Calculations with r2SCAN in GPAW gave the formation energy, density and volume per atom of 7 crystals of space group C2/m. The table shows the results. The mean atomic mass is not a calculated result. It follows from the formula.

```
crystal   formation energy (eV/atom)  density (g/cm³)  volume per atom (Å³)  mean atomic mass (u)
NbAs2                         -0.624              7.4                18.197                 80.92
AlGaTe3                       -0.369              5.5                29.011                 95.90
Al3In5P8                      -0.135              4.8                19.385                 56.43
Ge3SnSe4                      -0.202              5.8                23.435                 81.56
Ti2Ta3C5                      -0.918             10.8                10.762                 69.86
TiNbRe2                       -0.293             13.7                15.601                128.30
Ta6WB7                        -0.647             13.4                11.890                 96.09
```

There is an inverse trend between the density and the volume per atom. Crystals with a higher density mostly show a smaller volume per atom. TiNbRe2 and Ti2Ta3C5 go against this trend. TiNbRe2 has the higher density of the two, 13.7 g/cm³ against 10.8 g/cm³. Yet its volume per atom is larger: 15.601 Å³ against 10.762 Å³. Heavier atoms explain why TiNbRe2 is denser than Ti2Ta3C5. The mean atomic mass is 128.30 u for TiNbRe2 and 69.86 u for Ti2Ta3C5. This outweighs the larger volume per atom of TiNbRe2. The lowest density belongs to Al3In5P8 (4.8 g/cm³). The highest belongs to TiNbRe2 (13.7 g/cm³).